Calculated effective hole mass and minimum direct gap for crystals of space group Pmm2

Calculations with PBE in GPAW give the effective hole mass and minimum direct gap of the 9 crystals of space group Pmm2 shown in the table.

| crystal | hole mass (mₑ) | minimum direct gap (eV) |
|---|---|---|
| Al5GaAs6 | 0.201 | 1.4 |
| Al3InAs2P2 | 0.244 | 1.3 |
| Al8AsP7 | 0.337 | 1.5 |
| YScAl2N4 | 0.426 | 1.0 |
| SrZrTiPbO6 | 0.579 | 2.8 |
| Sr2TaBiO6 | 1.179 | 2.2 |
| BaTi2SnO6 | 1.398 | 2.2 |
| CaZr2SnO6 | 1.444 | 3.1 |
| MgCd2SnO4 | 2.611 | 1.7 |

A larger effective hole mass mostly goes with a larger minimum direct gap in this table. An exception: MgCd2SnO4 has a larger effective hole mass than SrZrTiPbO6 (2.611 mₑ and 0.579 mₑ), but the minimum direct gap of MgCd2SnO4, 1.7 eV, is smaller than that of SrZrTiPbO6, 2.8 eV. The 3 crystals that contain tin have a mean effective hole mass of 1.818 mₑ. The others have a mean of 0.494 mₑ. The calculations leave open whether each of these crystals can be made. Some exist only on paper.